### The work function and mean nearest-neighbour distance of films with (110) faces from calculation

For each of 11 films with (110) faces, we calculated the work function and mean nearest-neighbour distance with r2SCAN, using the unnamed plane-wave code, and the results are collected in the table below.

```
crystal	crystal structure	film	work function (eV)	mean nearest-neighbour distance (Å)
Nb8Au(110)	I4/mmm	13.7 Å	4.5	2.80
TiMo8(110)	I4/mmm	13.3 Å	4.5	2.67
SrCu2Sb2(110)	P4/nmm	6.8 Å	4.1	2.75
Hf3CN2(110)	I4/mmm	9.2 Å	2.4	2.18
Ta5RuW4(110)	P4/mmm	6.8 Å	4.8	2.71
Hf2SeO3(110)	–	11 Å, Se at the surface	3.9	2.12
In2Ir(110)	antifluorite	4.5 Å	4.3	2.64
ThPdSn(110)	half-Heusler	11.9 Å	3.5	2.83
Mo(110)	bcc	19.9 Å	4.6	2.69
TiVC2(110)	P4/mmm	16.8 Å	4.1	2.07
Ti(110)	fcc	17.2 Å	3.3	2.84
```

At one end of the range is Ta5RuW4(110), whose work function is largest in the table at 4.8 eV, and at the other end is Hf3CN2(110), whose work function is smallest, at 2.4 eV. We looked for a connection between mean nearest-neighbour distance and work function in these data but found none that is clear. Compare Nb8Au(110) and ThPdSn(110). Their mean nearest-neighbour distance is very similar, 2.80 Å against 2.83 Å, while the work function is 4.5 eV for Nb8Au(110) and 3.5 eV for ThPdSn(110).